### Point defects in crystals that contain carbon compared by change in volume per atom and distance to the site's neighbours

For 8 point defects in crystals that contain carbon, the following table gives the change in volume per atom and distance to the site's neighbours. All values were calculated with PBE, using the unnamed code.

| crystal | crystal structure | defect | change in volume (%) | mean distance to neighbours (Å) |
|---|---|---|---|---|
| GeSn2C | Cm | Ga-doped, cell of 36 atoms | -1.6 | 2.0386 |
| Hf2CN | C2/m | B-doped, cell of 32 atoms | 0.7 | 2.3188 |
| Si5GeC4 | Imm2 | P-doped, cell of 30 atoms | -0.5 | 1.8260 |
| TiSiC2 | R3m | N-doped, cell of 48 atoms | -0.3 | 1.9851 |
| HfNb3C2N2 | P-6m2 | O-doped, cell of 32 atoms | 0.2 | 2.3011 |
| TaMoC2 | P-6m2 | 11.1% Nb | 0.0 | 2.2801 |
| HfTa2Nb2C5 | R3m | N-doped, cell of 30 atoms | -0.1 | 2.3089 |
| TaNbC2 | P-6m2 | V-doped, cell of 36 atoms | -1.0 | 2.1132 |

On the whole, the change in volume per atom is larger where the distance to the site's neighbours is larger, though the tendency is not without exceptions. Not every pair fits, however. For Ga-doped GeSn2C and P-doped Si5GeC4 the distance to the site's neighbours is 2.0386 Å and 1.8260 Å, and the change in volume per atom is -1.6 % and -0.5 %, so the larger distance to the site's neighbours here goes with the smaller change in volume per atom. A similar departure is seen with V-doped TaNbC2 and N-doped TiSiC2. The distance to the site's neighbours of V-doped TaNbC2 is larger than that of N-doped TiSiC2, 2.1132 Å against 1.9851 Å, but its change in volume per atom, -1.0 %, is smaller than that of N-doped TiSiC2, which is -0.3 %. The distance to the site's neighbours ranges from 1.8260 Å for P-doped Si5GeC4 to 2.3188 Å for B-doped Hf2CN.